**Calculated density of states near the Fermi level and mean nearest-neighbour distance across crystals that contain lanthanum**

Covered here: 7 crystals that contain lanthanum, each with its density of states near the Fermi level and mean nearest-neighbour distance as calculated by PBE in the unnamed plane-wave code.

```
crystal             DOS within 0.2 eV of the Fermi level (states/eV per atom)  mean nearest-neighbour distance (Å)
La2Sn (P6_3/mmc)                                                        1.753                                3.341
LaPrV2O6 (P4/mmm)                                                       1.235                                2.098
LaInRh (P-62m)                                                          0.793                                2.943
LaCuMo2O6 (P4/mmm)                                                      0.426                                2.126
CaLi4LaGe4 (C2/m)                                                       0.308                                2.689
LaPd3 (Cu3Au type)                                                      0.246                                2.991
LaZnSbS (P4/nmm)                                                        0.127                                2.809
```

Here, density of states near the Fermi level and mean nearest-neighbour distance show no consistent connection. Among all entries, La2Sn shows the largest mean nearest-neighbour distance (3.341 Å) and LaPrV2O6 the smallest (2.098 Å).